Calculated density of states near the Fermi level and Fermi velocity for crystals that contain silicon

For 11 crystals that contain silicon, we calculated the density of states near the Fermi level and Fermi velocity with LDA (VWN) in FLEUR, and the results are collected below. The geometries used here come from an earlier relaxation with PBE. No calculation is needed for the mean atomic mass, which is fixed by the chemical formula.

| crystal | structure | mean atomic mass (u) | DOS within 0.2 eV of the Fermi level (states/eV per atom) | mean Fermi velocity (×10⁵ m/s) |
|---|---|---|---|---|
| YSi | CsCl type | 58 | 1.06 | 4.31 |
| FeCoSiGe | P4mm | 54 | 0.71 | 2.55 |
| CoRuSiGe | P4mm | 65 | 0.68 | 2.86 |
| NbWSiC | P4/mmm | 79 | 0.60 | 5.34 |
| TiSi | Cmmm | 38 | 0.60 | 4.23 |
| TiTaSiC | R3m | 67 | 0.59 | 4.32 |
| TaSi | I-4m2 | 105 | 0.54 | 6.14 |
| GaSi | I-4m2 | 49 | 0.46 | 11.10 |
| TaWSiN | Pmm2 | 102 | 0.39 | 4.44 |
| AlNi2Si | P4/mmm | 43 | 0.27 | 7.83 |
| Si2GeC | P-4m2 | 35 | 0.21 | 4.75 |

On the whole, crystals with a higher Fermi velocity have a lower density of states near the Fermi level, though the trend is not strict. This does not hold for GaSi and Si2GeC. The Fermi velocity of GaSi is higher (11.10 ×10⁵ m/s against 4.75 ×10⁵ m/s), but its density of states near the Fermi level of 0.46 states/eV per atom is higher than the 0.21 states/eV per atom of Si2GeC. In this set, Si2GeC has the lowest density of states near the Fermi level, at 0.21 states/eV per atom, and YSi the highest density of states near the Fermi level, at 1.06 states/eV per atom. The Fermi velocity of YSi and of TiSi is nearly identical, at 4.31 ×10⁵ m/s and 4.23 ×10⁵ m/s, yet the density of states near the Fermi level is 1.06 states/eV per atom for YSi and 0.60 states/eV per atom for TiSi.